Results for crystals that contain silicon: band gaps

The table below lists the band gaps I have calculated so far for 10 crystals that contain silicon, using mTASK in VASP. All structures were relaxed beforehand with HSE06, and I kept them fixed for the calculations reported here. The mean atomic mass column is taken from the formulas and not from any of the runs.

```
crystal           mean atomic mass (u)  band gap (eV)
SiO2 (P6_3/mmc)                     20          9.087
SnSiO4 (P6_3)                       35          5.511
SnSiO4 (P321)                       35          4.296
Zn2SiO4 (Cmmm)                      32          3.605
SiC (P6_3mc)                        20          3.048
MgSiAs2 (I-42d)                     51          2.415
Cu2SiS3 (Cmc2_1)                    42          2.151
SiGe (P6_3mc)                       50          1.371
Cu4SiGeS6 (P1)                      46          1.354
SiSn (P-3m1)                        73          1.036
```

- Of the crystals in the table, SiO2 has the largest band gap (9.087 eV) and SiSn the smallest band gap (1.036 eV).
- I see a general tendency for a higher mean atomic mass to go with a smaller band gap.
- The trend does not hold for SnSiO4 (P6_3) and SiC. Although the mean atomic mass of SnSiO4 (P6_3) is higher (35 u compared with 20 u), its band gap of 5.511 eV is larger than the 3.048 eV of SiC.
- I see a further case with MgSiAs2 and Cu4SiGeS6: MgSiAs2 has the higher mean atomic mass (51 u, compared with 46 u for Cu4SiGeS6), but its band gap is larger, at 2.415 eV against 1.354 eV.